Maximum atomic spin moment and density of states near the Fermi level across point defects in crystals that contain cobalt

For 14 point defects in crystals that contain cobalt we calculated the maximum atomic spin moment and density of states near the Fermi level with PBEsol in SIESTA 5.4.2, and the results are gathered in the table below.

| crystal | crystal structure | defect | max. spin moment of an atom (μB) | DOS within 0.4 eV of the Fermi level (states/eV per atom) |
|---|---|---|---|---|
| Cr2CoO4 | spinel | Mg-doped, cell of 28 atoms | 2.816 | 0.467 |
| FeCo2Si | Heusler | Zn-doped, cell of 32 atoms | 2.728 | 0.959 |
| Co | hcp | 2.78% Ag, −1.2% biaxial strain in the (0001) plane | 1.606 | 0.972 |
| Fe3Co4 | I4mm | 5% Pd | 2.717 | 0.898 |
| Fe5Co4Ni | P4/mmm | 20% Cu | 2.710 | 0.821 |
| Al4CoNiRh2 | P4/mmm | Al-on-Co antisite, cell of 32 atoms | 0.318 | 0.453 |
| MnFe2Co4Ni5 | Pmmm | 25% Cu | 2.808 | 0.992 |
| Co2B | I4/mcm | 6.25% Pd | 1.185 | 1.030 |
| Co3Ni4Cu | P3m1 | 6.25% Pd | 1.711 | 1.104 |
| CoNi2Si6 | P-3m1 | Co-on-Si antisite (next to 3 Co, 1 Ni and 6 Si), cell of 36 atoms | 1.143 | 0.302 |
| Al2CoAg | P4/mmm | 25% Ni, −3% biaxial strain in the (001) plane | 0.358 | 0.418 |
| ZnCoO2 | R-3m | Cr-doped, cell of 28 atoms | 2.758 | 0.476 |
| Fe3Co2Ni7 | Pmm2 | 7.14% Pt | 2.796 | 0.807 |
| Co2NiPt | P3m1 | 25% Fe | 2.777 | 0.955 |

Looking at the maximum atomic spin moment, the values span from 0.318 μB for the Al-on-Co antisite in Al4CoNiRh2 to 2.816 μB for Mg-doped Cr2CoO4. The maximum atomic spin moment does not follow the density of states near the Fermi level in any recognisable pattern across this set. For the 5 crystals that contain iron, the maximum atomic spin moment averages 2.752 μB, whereas the other crystals come to 1.630 μB on average.